# Data set: crystals of three elements and their formation energy and mean nearest-neighbour distance

The formation energy and mean nearest-neighbour distance of 7 crystals of three elements are given below. These values come from calculations with LDA in SIESTA. The mean atomic mass is not a calculated result. It follows directly from the chemical formula.

| crystal | structure | formation energy (eV/atom) | mean nearest-neighbour distance (Å) | mean atomic mass (u) |
|---|---|---|---|---|
| FeSnN2 | P3m1 | −0.0820 | 1.894 | 50.6 |
| HfSi2C3 | P6_3mc | −0.0914 | 1.928 | 45.1 |
| AlBP2 | P-3m1 | 0.0257 | 2.112 | 24.9 |
| SrCaO2 | P-6m2 | −3.2664 | 2.423 | 39.9 |
| Al2CoIr | Heusler | −0.8579 | 2.507 | 76.3 |
| CdHg4S5 | I-4m2 | −0.4259 | 2.519 | 107.5 |
| W4Te7Se | P3m1 | −0.0500 | 2.693 | 142.3 |

Look at the column for the mean nearest-neighbour distance. Its largest entry, 2.693 Å, is that of W4Te7Se. Its smallest entry, 1.894 Å, is that of FeSnN2. Compare any two crystals in the table. In most cases, the one with the higher mean atomic mass also has the larger mean nearest-neighbour distance. FeSnN2 and AlBP2 run against this tendency. Although FeSnN2 has the higher mean atomic mass (50.6 u, compared with 24.9 u for AlBP2), its mean nearest-neighbour distance of 1.894 Å is smaller than the 2.112 Å of AlBP2.